### Calculated elastic constant C12 and longitudinal speed of sound for crystals that contain mercury

For 20 crystals that contain mercury, elastic constant C12 and longitudinal speed of sound were computed with PET-OMAD-S, using UPET, and are collected below.

```
crystal        structure  C12 (GPa)  longitudinal speed of sound (km/s)
MgHgSe2              R3m      40.31                               3.328
Al2HgTe4             I-4      17.44                               3.010
Be2HgTe2Se         I-4m2      27.64                               3.813
HgSe            wurtzite      44.59                               2.869
Zn3HgTe2Se2         P3m1      39.85                               3.358
HgBiAs               R3m      23.78                               1.962
HgZnTe2           P6_3mc      35.76                               3.028
CdHgS2             P-4m2      38.39                               3.583
Hg2SeS               R3m      42.80                               3.024
Mg3Hg         Cu3Au type      46.78                               3.646
Hg2TeSe            P-4m2      26.58                               2.785
Zn2CdHgSe2S2        P3m1      47.76                               3.876
Cd2HgS3             P3m1      49.57                               3.736
Cd2HgTe3            P3m1      31.72                               2.930
Hg2TeSe              R3m      35.04                               2.764
CdHgSeS             P3m1      47.50                               3.308
Mg2HgTe2Se         I-4m2      27.38                               3.215
CuAgHgPbS4           I-4      55.22                               3.579
Cu2HgI4            I-42m      18.24                               2.172
HgTe              P3_121      18.46                               2.326
```

Range of elastic constant C12: from 17.44 GPa for Al2HgTe4 up to 55.22 GPa for CuAgHgPbS4. On the whole, longitudinal speed of sound and elastic constant C12 rise together. Where the longitudinal speed of sound is higher, the elastic constant C12 is mostly higher too. An exception is Be2HgTe2Se against HgSe. Its longitudinal speed of sound is higher (3.813 km/s against 2.869 km/s), yet its elastic constant C12 is lower (27.64 GPa against 44.59 GPa). A pair worth recording: Be2HgTe2Se and Zn2CdHgSe2S2, nearly matched in longitudinal speed of sound (3.813 km/s, 3.876 km/s) but clearly apart in elastic constant C12 (27.64 GPa, 47.76 GPa).